The substitution energy and distance to the site's neighbours of point defects in crystals that contain sulfur

What follows is a table of 7 point defects in crystals that contain sulfur together with their substitution energy and distance to the site's neighbours. The values are not measured but calculated, using PET-OMat-S as implemented in UPET.

```
crystal   crystal structure                             defect  substitution energy (eV)  mean distance to neighbours (Å)
Sn2SeS3                Imm2         Te-doped, cell of 24 atoms                      0.53                            2.914
LiAlS2                  R3m         Pb-doped, cell of 28 atoms                      2.13                            2.820
Cd3TeSeS               P3m1         In-doped, cell of 36 atoms                      0.54                            2.700
HfS2                      –  Se-doped, sheet, cell of 36 atoms                      0.36                            2.693
NbWS4                     –   V-doped, sheet, cell of 36 atoms                      0.51                            2.380
AlCuS2                I-42d         Zn-doped, cell of 32 atoms                      0.29                            2.363
SnSO                  P2_13         Zr-doped, cell of 24 atoms                     -4.98                            2.083
```

Among these crystals the substitution energy is highest for Pb-doped LiAlS2, at 2.13 eV, and lowest for Zr-doped SnSO, at -4.98 eV. The substitution energy broadly follows the distance to the site's neighbours, so that crystals whose distance to the site's neighbours is larger tend to have a substitution energy that is higher too. A departure from this tendency is seen for Te-doped Sn2SeS3 and Pb-doped LiAlS2. Of the two, Te-doped Sn2SeS3 has the larger distance to the site's neighbours, 2.914 Å compared with 2.820 Å, whereas its substitution energy, 0.53 eV, is lower than the 2.13 eV of Pb-doped LiAlS2.

The defects considered here are neutral, and their energies refer to atoms exchanged with the pure elements.